On the minimum direct gaps of crystals that contain sulfur

Calculations with HSEsol in VASP 6.6.1 gave the minimum direct gaps of 12 crystals that contain sulfur, which are collected in the table below. Prior to these calculations, LDA had been used to relax the crystal structures. The mean atomic mass given in the table was not a result of the calculations but followed from the chemical formula.

\begin{tabular}{lrr}
\hline
crystal & minimum direct gap (eV) & mean atomic mass (u) \\
\hline
Mg3SeS2 (P3m1) & 3.790 & 36.00 \\
SrS (rock salt) & 3.745 & 59.84 \\
Sc2ZnSe2S2 (Cmm2) & 3.070 & 53.91 \\
SnS2 (I-42d) & 2.608 & 60.94 \\
ZnIn2Se2S2 (Cmm2) & 1.968 & 73.87 \\
Mg2CdHg2S5 (I-4m2) & 1.916 & 72.25 \\
Cd4HgSeS4 (I-4m2) & 1.603 & 85.74 \\
Zn6Te2SeS3 (P3m1) & 1.341 & 68.55 \\
Zn3TeS2 (P3m1) & 1.260 & 64.64 \\
MgSnSeS (R3m) & 0.978 & 63.51 \\
HgPbTeS (R3m) & 0.761 & 141.86 \\
ZnHgTeS (R3m) & 0.559 & 106.41 \\
\hline
\end{tabular}

- A lower mean atomic mass was usually found in the crystals whose minimum direct gap was larger.
- This tendency did not hold for ZnIn2Se2S2 and MgSnSeS. Although ZnIn2Se2S2 had the larger minimum direct gap (1.968 eV against 0.978 eV), its mean atomic mass of 73.87 u was higher than the 63.51 u of MgSnSeS.
- A further exception was Mg2CdHg2S5: its minimum direct gap of 1.916 eV was larger than that of Zn3TeS2 (1.260 eV), yet its mean atomic mass (72.25 u) was higher than the 64.64 u found for Zn3TeS2.